Here we look at 10 crystals of space group R-3m. For each one, the longitudinal speed of sound and transverse speed of sound were computed with r2SCAN, using the unnamed plane-wave code, and the results are collected in the table.

| crystal | longitudinal speed of sound (km/s) | transverse speed of sound (km/s) |
|---|---|---|
| Sc3GaN4 | 8.857 | 5.10 |
| NaBiSe2 | 3.412 | 1.99 |
| Ti3Co4Cu | 5.902 | 2.47 |
| GePb4Te5 | 3.263 | 1.93 |
| NaSbSe2 | 3.873 | 2.26 |
| Gd2C | 3.346 | 1.88 |
| ZrSn3S8 | 4.402 | 2.58 |
| LiCoIrSi | 6.015 | 3.46 |
| HfNbSi2 | 5.378 | 2.84 |
| Ge2SeS3 | 4.883 | 2.83 |

A crystal with a higher transverse speed of sound will, more often than not, also have a higher longitudinal speed of sound. The trend breaks for Ge2SeS3 and Ti3Co4Cu: Ge2SeS3 has a higher transverse speed of sound (2.83 km/s, against 2.47 km/s for Ti3Co4Cu), but the longitudinal speed of sound of Ge2SeS3 is lower, at 4.883 km/s against 5.902 km/s. For transverse speed of sound, the table runs from 1.88 km/s for Gd2C up to 5.10 km/s for Sc3GaN4.